### A table of minimum direct gap, elastic constant C33 and elastic constant C13 for crystals of space group R-3m

The table below collects the minimum direct gap, elastic constant C33 and elastic constant C13 for 7 crystals of space group R-3m, computed with PBEsol in VASP 6.6.1.

```
crystal     minimum direct gap (eV)  C33 (GPa)  C13 (GPa)
KLuTe2                        2.127       50.1       18.7
LiPt2S3                       0.776       53.6       28.5
AlAgSe2                       1.321      233.8       34.4
LaCuSe2                       2.179      108.1       42.1
AlAuS2                        2.004      352.1       55.6
Mg2Ga3InO8                    2.646      310.4       98.3
AlInCu2O4                     1.289      451.1      111.4
```

Of all the crystals here, Mg2Ga3InO8 gives the largest minimum direct gap, 2.646 eV, and LiPt2S3 the smallest minimum direct gap, 0.776 eV. Here the minimum direct gap doesn't say much about the elastic constant C13, and the two don't line up in any clear way.